### Values of minimum direct gaps for crystals that contain germanium

With SCAN in GPAW 26.7.0, the minimum direct gaps were calculated for 11 crystals that contain germanium, and the table collects the results. Before these calculations, the structures were relaxed with PBEsol. The mean atomic mass is not a result of the calculations but follows from the formula.

```
crystal,structure,minimum direct gap (eV),mean atomic mass (u)
Si3GeO8,P-4,5.8,23.7
Mg2SiGeO6,R3,5.5,24.5
GeO2,P6_322,4.0,34.9
SiGeO4,Cmmm,3.7,27.5
SiGeSn2O8,C2,3.2,38.8
Ge3N4,P6_3/m,2.5,39.1
MnGeO3,R-3,1.7,35.1
TiGeO4,Cmmm,1.7,30.7
SiGe5,I-4m2,0.7,65.2
SiGe7,P3m1,0.2,67.1
Si14GePb,P-42m,0.2,42.1
```

Where the minimum direct gap is larger, the mean atomic mass is mostly lower. The tendency does not hold for SiGeSn2O8 and TiGeO4: the minimum direct gap of SiGeSn2O8 is larger (3.2 eV against 1.7 eV), but its mean atomic mass, 38.8 u, is higher than that of TiGeO4, 30.7 u.